Using PBE in CP2K, we computed the maximum atomic spin moment and formation energy of 12 crystals that contain manganese. The table summarizes what came out. Do not count the mean atomic mass among the computed results. It is fixed by the formula.

| crystal | mean atomic mass (u) | max. spin moment of an atom (μB) | formation energy (eV/atom) |
|---|---|---|---|
| MnIr3N (Pm-3m) | 129.1 | 4.554 | 0.469 |
| Mn6CoPt5 (Pmmm) | 113.7 | 4.257 | -0.396 |
| MnHgPI (P3m1) | 103.4 | 3.616 | -0.128 |
| MnPtSe2 (P-3m1) | 102.0 | 4.144 | -0.251 |
| Mn2NiAuAs2 (R3m) | 85.9 | 4.618 | -0.154 |
| Mn3Sb (Cu3Au type) | 71.6 | 2.136 | 0.173 |
| MnAl4HgSe8 (F-43m) | 71.1 | 4.737 | -0.731 |
| Ta2MnSnO8 (C2/m) | 55.3 | 4.826 | -2.227 |
| MnCr2AuO4 (C2/m) | 52.5 | 4.074 | -1.503 |
| MnCdO2 (Cm) | 49.8 | 4.862 | -1.234 |
| MnZnSn2O6 (R3) | 45.4 | 4.814 | -1.425 |
| YMnO3 (P6_3/mmc) | 38.4 | 3.962 | -2.716 |

The formation energy spans a range from -2.716 eV/atom for YMnO3 up to 0.469 eV/atom for MnIr3N. Sorting by mean atomic mass and by formation energy gives broadly similar orders, since crystals with a higher mean atomic mass tend to have a higher formation energy. Mn6CoPt5 and Mn3Sb go against this tendency. The mean atomic mass of Mn6CoPt5 (113.7 u) is higher than that of Mn3Sb (71.6 u), yet its formation energy (-0.396 eV/atom) is lower than the formation energy of Mn3Sb (0.173 eV/atom). Ta2MnSnO8 and MnCdO2 form a further exception. Ta2MnSnO8 has 55.3 u for its mean atomic mass and MnCdO2 has 49.8 u, so the mean atomic mass of Ta2MnSnO8 is higher. Even so, Ta2MnSnO8 has a formation energy of -2.227 eV/atom, which is lower than the -1.234 eV/atom of MnCdO2. For the 5 crystals that contain oxygen, the mean formation energy comes to -1.821 eV/atom. For all others it comes to -0.145 eV/atom.